The table below lists the work function and density of states near the Fermi level of 16 films with (001) faces, all of which were calculated with r2SCAN in VASP. For the structures, I used geometries that had been relaxed earlier with PBEsol.

```
crystal	crystal structure	film	work function (eV)	DOS within 0.2 eV of the Fermi level (states/eV per atom)
ZrB12(001)	Fm-3m	7.4 Å	5.4	0.2
HfN(001)	rock salt	18.0 Å	2.1	0.3
AlPt(001)	P2_13	7.3 Å	4.6	0.3
Ni2PtSi3(001)	–	8 Å, Pt at the surface	4.8	0.3
Ge3Sn4(001)	C2/m	12.3 Å	4.3	0.4
ZrTi4N5(001)	I4/m	4.3 Å	2.4	0.5
In4Au3Sn8(001)	–	10 Å, In at the surface	3.9	0.5
IrSi(001)	Pnma	9.4 Å	4.8	0.5
VC(001)	rock salt	14.4 Å	4.3	0.6
ScSe(001)	rock salt	10.8 Å	3.2	0.6
Hf3Co2Ge3(001)	Cmcm	19.7 Å	4.6	0.6
Hf2PtSi3(001)	–	8 Å, Pt at the surface	4.9	0.6
TiAl2(001)	Cmcm	9.4 Å	4.3	0.7
TiSi(001)	Pnma	9.9 Å	4.1	0.8
AlNiRu(001)	Cmcm	9.4 Å	4.7	1.0
VNi2(001)	Immm	15.0 Å	5.0	1.1
```

The work function does not follow the density of states near the Fermi level in any obvious pattern across this set of crystals. The work function ranges from 2.1 eV for HfN(001), which has the smallest work function, up to 5.4 eV for ZrB12(001), which has the largest work function.